**Calculated maximum lasting d-shell moment, maximum instantaneous d-shell moment and quasiparticle mass enhancement of crystals that contain gallium**

This exercise uses 20 crystals that contain gallium. Their maximum lasting d-shell moment, maximum instantaneous d-shell moment and quasiparticle mass enhancement come from calculations with PBEsol+DMFT in w2dynamics 1.1.5 on the bands of Quantum ESPRESSO 7.5. Structure relaxation was done earlier, with PBEsol. The calculations assume a paramagnet at 600 K.

```
crystal,structure,max. lasting moment of a d shell (μB),max. instantaneous moment of a d shell (μB),mass enhancement
GaFe3,P6_3/mmc,1.481,2.2,3.796
Mn3Ga,P6_3/mmc,1.476,2.4,3.370
AlGaFe3,R-3m,1.213,2.1,2.991
GaCo4Ni3,P4/mmm,0.861,1.6,2.297
VGaCo2,Heusler,0.566,1.8,1.970
VGaCo2,Pm-3m,0.460,1.9,1.688
AlGaCo2Cu2Ru2,P4mm,0.584,1.5,1.649
Sc2GaCo,P4/mmm,0.452,1.5,1.585
GaCo3Ge2,P6/mmm,0.265,1.4,1.520
GaCo,CsCl type,0.204,1.4,1.494
Al2GaCo3,P4/mmm,0.176,1.3,1.415
Ga2CoNi,P4/mmm,0.186,1.4,1.350
GaRu3Ge2,P6/mmm,0.282,1.5,1.330
BaTiGaIr,F-43m,0.121,1.7,1.163
NbGaN2,P3m1,0.114,1.6,1.103
LuGa5Co,P4/mmm,0.064,1.4,1.101
Ga6Mo,Fm-3m,0.297,1.8,1.089
ZrGa5Co,P4/mmm,0.075,1.3,1.087
TiGa12,Im-3,0.224,1.7,1.067
Li2GaRh,F-43m,0.028,1.1,1.054
```

The quasiparticle mass enhancement and the maximum lasting d-shell moment mostly rise together. A crystal with a larger quasiparticle mass enhancement usually has a larger maximum lasting d-shell moment. The trend has exceptions. One is Al2GaCo3. Its quasiparticle mass enhancement is 1.415, above the 1.089 of Ga6Mo. But its maximum lasting d-shell moment, 0.176 μB, is smaller than the 0.297 μB of Ga6Mo. Another exception is BaTiGaIr compared with TiGa12. Its quasiparticle mass enhancement is larger: 1.163, while TiGa12 has 1.067. Still, its maximum lasting d-shell moment of 0.121 μB is smaller than the 0.224 μB of TiGa12.